Listed here are 12 crystals of three elements together with their minimum optical phonon frequency, volume per atom and maximum zone-centre phonon frequency without LO shift. The values were computed with PET-OMat-S in UPET.

\begin{tabular}{lrrrr}
\hline
crystal & structure & min. optical phonon at Γ (cm⁻¹) & volume per atom (Å³) & max. phonon at Γ, no LO shift (cm⁻¹) \\
\hline
AlNi2Cu & Pmm2 & 136.4 & 11.7 & 315.68 \\
VMnSi2 & P2\_1 & 163.3 & 12.4 & 465.48 \\
Co3Ni2Pt3 & Pmm2 & 52.8 & 12.8 & 230.47 \\
TaW2Si6 & C222 & 135.3 & 14.0 & 420.85 \\
Al5NiRh2 & Pmm2 & 70.9 & 14.2 & 405.78 \\
Ni2BrN & P3m1 & -55.2 & 14.4 & 677.64 \\
Mn3NiAs & P4/mmm & -146.5 & 17.5 & 441.57 \\
YZnSn & Imma & -40.5 & 22.7 & 204.37 \\
CaAuAs & P6\_3/mmc & -27.1 & 23.0 & 204.99 \\
Si5Ge8Sn3 & Cm & 44.8 & 24.6 & 378.56 \\
Sb2Se8I & I422 & -70.2 & 30.2 & 167.92 \\
KGaBr3 & R3c & -116.8 & 31.7 & 136.32 \\
\hline
\end{tabular}

Of all entries, KGaBr3 has the largest volume per atom (31.7 Å³) and AlNi2Cu the smallest (11.7 Å³). A larger volume per atom mostly goes together with a lower minimum optical phonon frequency in this table. An exception is found in Si5Ge8Sn3 and Ni2BrN: the volume per atom of Si5Ge8Sn3 is larger (24.6 Å³ against 14.4 Å³), but its minimum optical phonon frequency of 44.8 cm⁻¹ is higher than the −55.2 cm⁻¹ of Ni2BrN. A mean volume per atom of 14.1 Å³ is found for the 5 crystals that contain nickel, and one of 22.7 Å³ for the others. With a volume per atom of 14.2 Å³, Al5NiRh2 is close to Ni2BrN (14.4 Å³). The minimum optical phonon frequency of the two is nonetheless quite different, 70.9 cm⁻¹ for Al5NiRh2 and −55.2 cm⁻¹ for Ni2BrN.

Negative entries in the phonon frequency table are to be read as imaginary frequencies, and each one shows that the structure, as given, is not stable.